None of the numbers below were measured. The minimum direct gaps of these 16 crystals that contain tellurium were calculated with rev-vdW-DF2 in Quantum ESPRESSO. Mean atomic masses need no calculations of this kind, since the formula fixes them.

```
crystal              mean atomic mass (u)  minimum direct gap (eV)
BiSbTe2Se (R3m)                       133                    0.326
Bi4Te3S3 (R3m)                        131                    0.310
SnPbTe2 (Amm2)                        145                    0.666
BTe (P-3m1)                            69                    2.463
Bi4Te3O3 (R3m)                        127                    0.641
Pb2TeSe (P4/mmm)                      155                    0.173
Pb2SbAsTe5 (P3m1)                     139                    0.254
SnPbTeSe (R3m)                        133                    0.179
Ge2As2Te4S (R3m)                       93                    0.501
Bi4Te3Se3 (R3m)                       146                    0.149
WMoTe3Se (C2/m)                       124                    0.949
TeH2O4 (P2_12_12_1)                    28                    1.564
ScSiTe3 (P-31m)                        91                    0.860
GeTe (rock salt)                      100                    0.309
SiAs2TeO8 (Pm)                         36                    1.968
WMoTe4 (Cc)                           132                    0.885
```

A higher mean atomic mass mostly comes with a smaller minimum direct gap. SnPbTe2 and GeTe go against this trend. SnPbTe2 has the higher mean atomic mass (145 u against 100 u), yet its minimum direct gap is larger, at 0.666 eV against 0.309 eV. In Bi4Te3O3 0.641 eV, Bi4Te3S3 0.310 eV, Bi4Te3Se3 0.149 eV, one element moves down its group while the rest stay the same, and each step lowers the minimum direct gap.